Below you'll find 11 films with (100) faces with their ionisation energy, electron affinity and band gap. These are calculated values. The method was LDA, run in GPAW. Before these calculations, the structures were relaxed with PBEsol.

| crystal | crystal structure | film | ionisation energy (eV) | electron affinity (eV) | band gap (eV) |
|---|---|---|---|---|---|
| SiO2(100) | rutile | 10.5 Å | 8.72 | 4.144 | 4.579 |
| BaTa2O6(100) | Pbam | 6.1 Å | 5.98 | 3.209 | 2.766 |
| LiCuBr2(100) | Pmn2_1 | 4.0 Å | 4.91 | 2.599 | 2.311 |
| SnO2(100) | P4_2/mnm | 4.8 Å | 8.12 | 6.384 | 1.738 |
| ZnSiO3(100) | C2/m | 11.8 Å | 6.76 | 5.359 | 1.400 |
| Si3GeSn2(100) | Imm2 | 4.1 Å, H-capped | 4.99 | 3.673 | 1.315 |
| In3SbP2(100) | I-4m2 | 4.3 Å | 4.94 | 3.997 | 0.940 |
| MgZnCdO3(100) | Imm2 | 10.0 Å | 5.92 | 4.995 | 0.920 |
| In3Sb2As(100) | I-4m2 | 4.5 Å | 4.99 | 4.191 | 0.795 |
| BaZnAsF(100) | P4/nmm | 6.3 Å | 3.69 | 3.113 | 0.578 |
| AlGa2P3(100) | Imm2 | 5.8 Å | 5.69 | 5.335 | 0.359 |

The ionisation energy ranges from 3.69 eV for BaZnAsF(100) to 8.72 eV for SiO2(100). Crystals with a higher ionisation energy mostly have a larger electron affinity as well. It is a tendency, not a strict rule. BaTa2O6(100) and In3Sb2As(100) go against this. BaTa2O6(100) has the higher ionisation energy, 5.98 eV against 4.99 eV. Yet its electron affinity is smaller, 3.209 eV against 4.191 eV. Likewise, SiO2(100) and AlGa2P3(100) do not follow it. For ionisation energy, SiO2(100) comes out at 8.72 eV and AlGa2P3(100) at 5.69 eV, so SiO2(100) has the higher ionisation energy. For electron affinity, SiO2(100) gives 4.144 eV and AlGa2P3(100) gives 5.335 eV, so the electron affinity of SiO2(100) is smaller. For the 5 crystals that contain oxygen, I get a mean ionisation energy of 7.10 eV. The remaining ones give 4.87 eV.